## Calculated effective hole mass and effective electron mass of crystals of four elements

This table gives the effective hole mass and effective electron mass of 6 crystals of four elements, as obtained from PBE+D4 calculations carried out in CP2K 2026.2. All structures were taken from an earlier relaxation with PBE+D3(BJ). The column with the mean atomic mass contains no calculated values. These follow from the formula of each crystal.

| crystal | structure | mean atomic mass (u) | hole mass (mₑ) | electron mass (mₑ) |
|---|---|---|---|---|
| BiSbS2Br2 | Pmn2_1 | 92.4 | 0.8 | 0.39 |
| Bi3SbS4Br4 | Pm | 99.7 | 0.9 | 0.38 |
| BiSb3S4Br4 | Pm | 85.2 | 0.8 | 0.37 |
| Ga3InSe2S2 | P3m1 | 68.3 | 0.3 | 0.14 |
| GaInSeS | R3m | 73.9 | 0.3 | 0.13 |
| GaIn3Se3S | P3m1 | 85.4 | 0.2 | 0.09 |

The largest effective hole mass in the table belongs to Bi3SbS4Br4, with 0.9 mₑ, and the smallest effective hole mass to GaIn3Se3S, with 0.2 mₑ. In most cases, a larger effective hole mass goes together with a larger effective electron mass. The trend does not hold for Bi3SbS4Br4 and BiSbS2Br2. Although Bi3SbS4Br4 has the larger effective hole mass of the two (0.9 mₑ against 0.8 mₑ), its effective electron mass is smaller than that of BiSbS2Br2 (0.38 mₑ against 0.39 mₑ).